### Effective hole mass and minimum direct gap of crystals that contain arsenic

In this example, 10 crystals that contain arsenic are compared. Their effective hole mass and minimum direct gap were calculated with mBJ, using VASP. The crystal structures used here had been relaxed beforehand with a different method, PBEsol. No calculation is needed for the mean atomic mass, since it follows from the formula of each crystal.

<table>
<tr><th>crystal</th><th>structure</th><th>hole mass (mₑ)</th><th>minimum direct gap (eV)</th><th>mean atomic mass (u)</th></tr>
<tr><td>In3As2P</td><td>P3m1</td><td>0.15</td><td>0.8</td><td>87.55</td></tr>
<tr><td>Ga4SbAs2P</td><td>P-42m</td><td>0.18</td><td>1.0</td><td>72.68</td></tr>
<tr><td>Al4Sb3As</td><td>P-43m</td><td>0.24</td><td>1.6</td><td>68.52</td></tr>
<tr><td>NaLiAs2Se4</td><td>Cm</td><td>0.75</td><td>0.7</td><td>61.96</td></tr>
<tr><td>MgGeAs2</td><td>Pna2_1</td><td>0.32</td><td>1.6</td><td>61.69</td></tr>
<tr><td>Si3GeAs4SeO</td><td>P1</td><td>0.35</td><td>1.1</td><td>55.15</td></tr>
<tr><td>Si2As2O</td><td>Cmc2_1</td><td>0.72</td><td>1.8</td><td>44.40</td></tr>
<tr><td>Al3As2P</td><td>P3m1</td><td>0.35</td><td>2.9</td><td>43.63</td></tr>
<tr><td>Al2AsP</td><td>Pmn2_1</td><td>0.45</td><td>2.3</td><td>39.96</td></tr>
<tr><td>Al3AsP2</td><td>P3m1</td><td>0.38</td><td>3.1</td><td>36.30</td></tr>
</table>

As a rule, crystals with a higher mean atomic mass are seen to have a smaller effective hole mass, although there are exceptions. An exception to this tendency is formed by NaLiAs2Se4 and Al3As2P. The mean atomic mass of NaLiAs2Se4 is higher (61.96 u against 43.63 u), yet its effective hole mass (0.75 mₑ) is larger than that of Al3As2P (0.35 mₑ). A second case of this kind is given by Si2As2O and Al3AsP2. The mean atomic mass is 44.40 u for Si2As2O and 36.30 u for Al3AsP2, so it is higher for Si2As2O. The effective hole mass, however, is 0.72 mₑ for Si2As2O and 0.38 mₑ for Al3AsP2, which means that it is larger for Si2As2O. Clearly different values of effective hole mass are obtained for NaLiAs2Se4 (0.75 mₑ) and MgGeAs2 (0.32 mₑ), even though their mean atomic mass is nearly the same (61.96 u and 61.69 u). For NaLiAs2Se4, the effective hole mass is largest in the table, at 0.75 mₑ. For In3As2P, it is smallest, at 0.15 mₑ.